Calculated band gap, ionisation energy and electron affinity of films with (11-20) faces

The band gap, ionisation energy and electron affinity of 15 films with (11-20) faces were computed with HSE06. VASP was used for all runs, and the table shows the results. Relaxation of the structures was done earlier, with PBEsol.

```json
[
  {"crystal": "AsP(11-20)", "crystal structure": "–", "film": "9 Å, As at the surface", "band gap (eV)": 0.57, "ionisation energy (eV)": 5.25, "electron affinity (eV)": 4.679},
  {"crystal": "Ge2SnTe2Se(11-20)", "crystal structure": "P3m1", "film": "8.3 Å", "band gap (eV)": 0.99, "ionisation energy (eV)": 4.93, "electron affinity (eV)": 3.939},
  {"crystal": "Ge4SnTe4S(11-20)", "crystal structure": "R3m", "film": "4.2 Å", "band gap (eV)": 1.12, "ionisation energy (eV)": 4.86, "electron affinity (eV)": 3.740},
  {"crystal": "Al4GaSb5(11-20)", "crystal structure": "R3m", "film": "8.7 Å", "band gap (eV)": 1.24, "ionisation energy (eV)": 5.20, "electron affinity (eV)": 3.952},
  {"crystal": "SiGe3(11-20)", "crystal structure": "P3m1", "film": "11.9 Å, H-capped", "band gap (eV)": 1.55, "ionisation energy (eV)": 4.79, "electron affinity (eV)": 3.245},
  {"crystal": "Ge2SnSe3(11-20)", "crystal structure": "P3m1", "film": "4.0 Å", "band gap (eV)": 1.55, "ionisation energy (eV)": 5.17, "electron affinity (eV)": 3.620},
  {"crystal": "In3As2P(11-20)", "crystal structure": "P3m1", "film": "8.5 Å", "band gap (eV)": 1.68, "ionisation energy (eV)": 5.42, "electron affinity (eV)": 3.735},
  {"crystal": "KSn2AsBr2(11-20)", "crystal structure": "P-6m2", "film": "4.2 Å", "band gap (eV)": 1.80, "ionisation energy (eV)": 4.82, "electron affinity (eV)": 3.022},
  {"crystal": "ScInPN(11-20)", "crystal structure": "R3m", "film": "7.5 Å", "band gap (eV)": 2.02, "ionisation energy (eV)": 5.28, "electron affinity (eV)": 3.265},
  {"crystal": "Si3Sn(11-20)", "crystal structure": "P3m1", "film": "8.0 Å, H-capped", "band gap (eV)": 2.21, "ionisation energy (eV)": 5.14, "electron affinity (eV)": 2.927},
  {"crystal": "Al3AsP2(11-20)", "crystal structure": "P3m1", "film": "3.9 Å", "band gap (eV)": 2.89, "ionisation energy (eV)": 6.38, "electron affinity (eV)": 3.493},
  {"crystal": "AlH3(11-20)", "crystal structure": "R-3c", "film": "6.6 Å", "band gap (eV)": 3.36, "ionisation energy (eV)": 6.97, "electron affinity (eV)": 3.609},
  {"crystal": "Si3Ge(11-20)", "crystal structure": "P3m1", "film": "3.9 Å, H-capped", "band gap (eV)": 3.73, "ionisation energy (eV)": 6.06, "electron affinity (eV)": 2.330},
  {"crystal": "LiNbO3(11-20)", "crystal structure": "R3c", "film": "5.1 Å", "band gap (eV)": 5.00, "ionisation energy (eV)": 7.38, "electron affinity (eV)": 2.389},
  {"crystal": "CsRbSnF6(11-20)", "crystal structure": "P3m1", "film": "12.4 Å", "band gap (eV)": 7.35, "ionisation energy (eV)": 9.71, "electron affinity (eV)": 2.360}
]
```

CsRbSnF6(11-20) has the largest band gap in the table, 7.35 eV. AsP(11-20) has the smallest, 0.57 eV. In general, a larger band gap goes with a smaller electron affinity. Compare AlH3(11-20) with KSn2AsBr2(11-20). The band gap is 3.36 eV for AlH3(11-20) and 1.80 eV for KSn2AsBr2(11-20). The electron affinity is 3.609 eV for AlH3(11-20) and 3.022 eV for KSn2AsBr2(11-20), so it is larger for the crystal with the larger band gap.